**Table of calculated band gaps: crystals of two elements**

The following table gives the band gaps of 6 crystals of two elements, as calculated in GPAW with PBE+D3(BJ). The mean atomic mass is taken from the formula of each crystal and was not calculated.

```
crystal  structure  band gap (eV)  mean atomic mass (u)
TaAs2       I4/mmm            0.0                   110
GeC       wurtzite            2.4                    42
Li2P3         C2/m            0.8                    21
CaF2      fluorite            7.3                    26
SnP      rock salt            0.0                    75
AgSe3       P4/mmm            0.0                    86
```

The band gap and the mean atomic mass mostly move in opposite directions. A crystal with a larger band gap usually has a lower mean atomic mass. Comparing GeC with Li2P3 shows an exception. The band gap of GeC is larger (2.4 eV against 0.8 eV), while its mean atomic mass is higher (42 u against 21 u).